**Defect formation energy and maximum gap near the Fermi level of point defects in crystals that contain sulfur from calculation**

The table lists the defect formation energy and maximum gap near the Fermi level of 13 point defects in crystals that contain sulfur, calculated with PBE in VASP.

\begin{tabular}{lrrrr}
\hline
crystal & crystal structure & defect & defect formation energy (eV) & max. gap near the Fermi level (eV) \\
\hline
Zn3SeS2 & Cm & Zn interstitial, +1.2\% biaxial strain in the (11-20) plane, cell of 25 atoms & 2.93 & 0.49 \\
Cd4SeS3 & P-43m & Se vacancy, cell of 31 atoms & 2.61 & 1.47 \\
GeS2 & – & Ge vacancy, sheet, cell of 35 atoms & 3.84 & 0.65 \\
VS2O8 & R3 & O vacancy (site 3 of 8), cell of 32 atoms & 2.12 & 1.18 \\
Zn3Se2S & P3m1 & S interstitial, cell of 25 atoms & 1.97 & 1.03 \\
ZnS & R3m & S vacancy (site 1 of 3), cell of 23 atoms & 3.56 & 1.68 \\
AlInS3 & R3c & Al interstitial, cell of 31 atoms & 1.40 & 0.44 \\
Hf3Se2S4 & – & Se vacancy (site 2 of 2), sheet, cell of 26 atoms & 3.11 & 1.27 \\
Zn5SeS4 & I-4 & S vacancy, cell of 29 atoms & 3.52 & 1.88 \\
Sn2SeS3 & – & S vacancy, sheet, cell of 35 atoms & 1.36 & 0.46 \\
MgZn3Hg2S6 & Cm & S vacancy (site 5 of 6), cell of 23 atoms & 1.52 & 1.23 \\
SnS2 & – & S-on-Sn antisite, sheet, cell of 36 atoms & 3.54 & 1.49 \\
Pb2SeS & Pmmm & Se-on-S antisite, +0.75\% biaxial strain in the (100) plane, cell of 32 atoms & -0.07 & 0.22 \\
\hline
\end{tabular}

Values of the maximum gap near the Fermi level lie between 0.22 eV, for the Se-on-S antisite in Pb2SeS, and 1.88 eV, for the S vacancy in Zn5SeS4. The defect formation energy mostly increases together with the maximum gap near the Fermi level. The Se vacancy in Cd4SeS3 departs from this trend. Its maximum gap near the Fermi level is larger than that of the Ge vacancy in GeS2 (1.47 eV against 0.65 eV), yet its defect formation energy is lower (2.61 eV against 3.84 eV).

Defect energies are for neutral defects, with atoms exchanged with the pure elements.